# Worked example: mean nearest-neighbour distance, Fermi velocity and density of states near the Fermi level of crystals of space group R-3m

The table below lists the mean nearest-neighbour distance, Fermi velocity and density of states near the Fermi level of 15 crystals of space group R-3m. All values were calculated with PBEsol in Quantum ESPRESSO.

<table>
<tr><th>crystal</th><th>mean nearest-neighbour distance (Å)</th><th>mean Fermi velocity (×10⁵ m/s)</th><th>DOS within 0.2 eV of the Fermi level (states/eV per atom)</th></tr>
<tr><td>V2N</td><td>1.974</td><td>3.02</td><td>0.81</td></tr>
<tr><td>TlAgO2</td><td>2.107</td><td>2.33</td><td>0.25</td></tr>
<tr><td>Mg</td><td>3.169</td><td>10.23</td><td>0.39</td></tr>
<tr><td>MgGeAs2</td><td>2.672</td><td>6.46</td><td>0.54</td></tr>
<tr><td>LiCdO2</td><td>2.194</td><td>2.00</td><td>1.10</td></tr>
<tr><td>BiTe</td><td>3.197</td><td>11.29</td><td>0.64</td></tr>
<tr><td>Cr2SeO</td><td>2.320</td><td>3.01</td><td>0.65</td></tr>
<tr><td>Y2C</td><td>2.452</td><td>2.23</td><td>0.92</td></tr>
<tr><td>RuMo</td><td>2.726</td><td>5.75</td><td>1.00</td></tr>
<tr><td>HfNb</td><td>3.020</td><td>4.94</td><td>1.42</td></tr>
<tr><td>MgGeP2</td><td>2.558</td><td>5.82</td><td>0.48</td></tr>
<tr><td>MgAl</td><td>2.992</td><td>11.99</td><td>0.40</td></tr>
<tr><td>Zn3Au</td><td>2.668</td><td>10.17</td><td>0.27</td></tr>
<tr><td>AlInP2</td><td>2.580</td><td>5.83</td><td>0.47</td></tr>
<tr><td>AlHgO2</td><td>2.142</td><td>3.63</td><td>0.38</td></tr>
</table>

Of all crystals in the table, BiTe has the largest mean nearest-neighbour distance, 3.197 Å, while V2N has the smallest mean nearest-neighbour distance, 1.974 Å. When the crystals are compared in pairs, the one with the larger mean nearest-neighbour distance usually also has the higher Fermi velocity. An exception to this tendency is formed by HfNb and Zn3Au. The mean nearest-neighbour distance of HfNb is larger (3.020 Å against 2.668 Å), yet its Fermi velocity (4.94 ×10⁵ m/s) is lower than that of Zn3Au (10.17 ×10⁵ m/s). A second case of this kind is given by LiCdO2 and V2N. The mean nearest-neighbour distance is 2.194 Å for LiCdO2 and 1.974 Å for V2N, so it is larger for LiCdO2. The Fermi velocity, however, is 2.00 ×10⁵ m/s for LiCdO2 and 3.02 ×10⁵ m/s for V2N, which means that it is lower for LiCdO2. Clearly different values of Fermi velocity are obtained for HfNb (4.94 ×10⁵ m/s) and MgAl (11.99 ×10⁵ m/s), even though their mean nearest-neighbour distance is nearly the same (3.020 Å and 2.992 Å).